Computed band gap, electron affinity and ionisation energy for films that contain germanium

For 7 films that contain germanium, we calculated the band gap, electron affinity and ionisation energy with BLYP, using VASP 6.6.1, and the results are collected in the table below. The crystal structures used here had been relaxed beforehand with a different method, PBEsol.

```
crystal	crystal structure	film	band gap (eV)	electron affinity (eV)	ionisation energy (eV)
GeS(11-20)	R3m	5.6 Å	0.62	3.76	4.38
GeTe(11-20)	R3m	8.3 Å	0.61	3.73	4.34
SiGeP2(010)	Cm	6.9 Å	0.38	4.35	4.72
ZrGeO4(001)	I4_1/a	10.5 Å	3.89	3.50	7.39
Ge15Sb2N18(0001)	–	8 Å, Sb at the surface	0.70	4.20	4.90
Ge3N4(0001)	–	8 Å, N at the surface	0.78	5.02	5.80
SnGeSiC(11-20)	R3m	7.5 Å	0.19	4.05	4.23
```

The band gap ranges from 0.19 eV for SnGeSiC(11-20) up to 3.89 eV for ZrGeO4(001). The band gap and the ionisation energy largely move together, so a larger band gap mostly comes with a higher ionisation energy. The trend does not hold for GeS(11-20) and SiGeP2(010). Although the band gap of GeS(11-20), 0.62 eV, is larger than that of SiGeP2(010), 0.38 eV, its ionisation energy is lower, at 4.38 eV against 4.72 eV.